GPAW calculations with r2SCAN give the formation energy and band gap listed here for 20 crystals that contain scandium.

| crystal | structure | formation energy (eV/atom) | band gap (eV) |
|---|---|---|---|
| YScAsTe | Cm | −1.64 | 0.00 |
| ScPt5 | P6/mmm | −0.53 | 0.00 |
| ScPt3B | Pm-3m | −0.68 | 0.00 |
| ScNi5 | P6/mmm | −0.27 | 0.00 |
| ScCd2 | cubic Laves | −0.22 | 0.00 |
| ScNbCS | R3m | −1.27 | 0.00 |
| ScC2 | P6/mmm | 0.36 | 0.00 |
| ScAlBiN3 | P3m1 | −0.67 | 0.19 |
| YSc5N6 | C2/m | −2.12 | 0.40 |
| YScN2 | C2 | −2.03 | 0.49 |
| ScIn2N3 | P3m1 | −0.69 | 0.99 |
| Y2Sc2InN5 | Immm | −1.60 | 1.03 |
| Sc2TiFeO6 | Amm2 | −3.03 | 1.09 |
| YSc2Al3N6 | P2/m | −1.48 | 1.19 |
| Sc3Al2InN6 | C2 | −1.44 | 1.74 |
| YSc2In2N5 | C2/m | −1.21 | 1.83 |
| K2ScAuCl6 | Fm-3m | −1.86 | 2.29 |
| ScAlSnPbO6 | R3 | −2.47 | 2.81 |
| Sc3AlCd2O8 | R-3m | −2.98 | 3.05 |
| ScTaO4 | C2/m | −3.45 | 4.11 |

For Sc2TiFeO6 and Sc3AlCd2O8 the formation energy is close, −3.03 eV/atom and −2.98 eV/atom, while the band gap is clearly apart, 1.09 eV and 3.05 eV. A smaller band gap is mostly found in crystals whose formation energy is higher.

An exception: YSc2In2N5 has a higher formation energy than YSc5N6 (−1.21 eV/atom against −2.12 eV/atom), while its band gap is larger (1.83 eV against 0.40 eV). The 4 crystals that contain oxygen have a mean band gap of 2.77 eV, the others one of 0.63 eV.